Using VASP at the r2SCAN level, we have calculated the Fermi velocity and density of states near the Fermi level of 18 crystals that contain silver, and the table below sets them side by side. All crystal structures had first been relaxed with PBE, and the calculations were then carried out on those structures. The column for the mean atomic mass requires no calculation, as it is given by the formula of each crystal.

| crystal | structure | mean Fermi velocity (×10⁵ m/s) | DOS within 0.2 eV of the Fermi level (states/eV per atom) | mean atomic mass (u) |
|---|---|---|---|---|
| LiAg | CsCl type | 9.4 | 0.28 | 57.4 |
| AlNi2Ag | P3m1 | 3.3 | 0.62 | 63.1 |
| AlAg | C2/m | 9.6 | 0.35 | 67.4 |
| NiAgAsBr | R3m | 3.2 | 0.67 | 80.3 |
| AlAgRhRu | F-43m | 3.0 | 1.14 | 84.7 |
| GaNiAgPd | Cm | 5.5 | 0.47 | 85.7 |
| CuAg2Sn | P3m1 | 11.1 | 0.29 | 99.5 |
| LaCuAg | P-6m2 | 5.1 | 0.67 | 103.4 |
| AgRu | WC type | 6.0 | 0.66 | 104.5 |
| Zn2AgAu | Heusler | 14.7 | 0.23 | 108.9 |
| InAg2 | R-3m | 11.6 | 0.32 | 110.2 |
| InAg | WC type | 11.6 | 0.29 | 111.3 |
| In2Ag | R3m | 9.9 | 0.41 | 112.5 |
| AgPtSn2 | P-3m1 | 8.9 | 0.38 | 135.1 |
| CuAgPtIr | P3m1 | 4.5 | 0.75 | 139.7 |
| AgW | Cmmm | 6.0 | 0.65 | 145.9 |
| LaAgAu | P-6m2 | 4.6 | 0.76 | 147.9 |
| AgPt | R-3m | 8.8 | 0.39 | 151.5 |

The Fermi velocity is highest for Zn2AgAu, where it reaches 14.7 ×10⁵ m/s, and lowest for AlAgRhRu, where it comes to 3.0 ×10⁵ m/s. In most cases, a crystal with a higher density of states near the Fermi level has a lower Fermi velocity, though this should be read as a tendency rather than a strict rule. The tendency does not hold for LaCuAg and AlNi2Ag. With a higher density of states near the Fermi level (0.67 states/eV per atom against 0.62 states/eV per atom), LaCuAg still has a higher Fermi velocity (5.1 ×10⁵ m/s against 3.3 ×10⁵ m/s). Among the crystals, 3 contain nickel. Their Fermi velocity averages 4.0 ×10⁵ m/s, and that of the others averages 8.3 ×10⁵ m/s. We should keep in mind that such calculations say nothing about whether every one of these crystals can be made. Some of them are known only on paper.